We ran PBEsol calculations in VASP on 8 crystals of space group I4/mmm that contain silicon, and what you see in the table are the resulting density, lattice parameter a and net spin moment per atom.

| crystal | density (g/cm³) | a (Å) | net moment per atom (μB) |
|---|---|---|---|
| NdPt2Si2 | 11.444 | 4.105 | 0.68 |
| CeAu2Si2 | 10.640 | 4.262 | 0.12 |
| Mn3Ga2Co6Si | 8.616 | 3.956 | 1.09 |
| ThMn2Si2 | 8.249 | 3.949 | 0.70 |
| NdPd2Si2 | 7.985 | 4.137 | 0.67 |
| Fe2Si | 7.439 | 2.666 | 0.76 |
| NdNi2Si2 | 6.990 | 3.965 | 0.68 |
| LaMn2Si2 | 6.147 | 3.964 | 0.67 |

The net spin moment per atom spans from 0.12 μB for CeAu2Si2 up to 1.09 μB for Mn3Ga2Co6Si. There's a tendency here in the other direction. Where the lattice parameter a is larger, the net spin moment per atom is usually smaller. Not every crystal fits, though. NdPt2Si2 has a lattice parameter a of 4.105 Å against 3.964 Å for LaMn2Si2, but its net spin moment per atom, at 0.68 μB, is larger than the 0.67 μB of LaMn2Si2. Compare Mn3Ga2Co6Si and ThMn2Si2. Their lattice parameter a is nearly the same, 3.956 Å and 3.949 Å, but their net spin moment per atom differs clearly, 1.09 μB against 0.70 μB.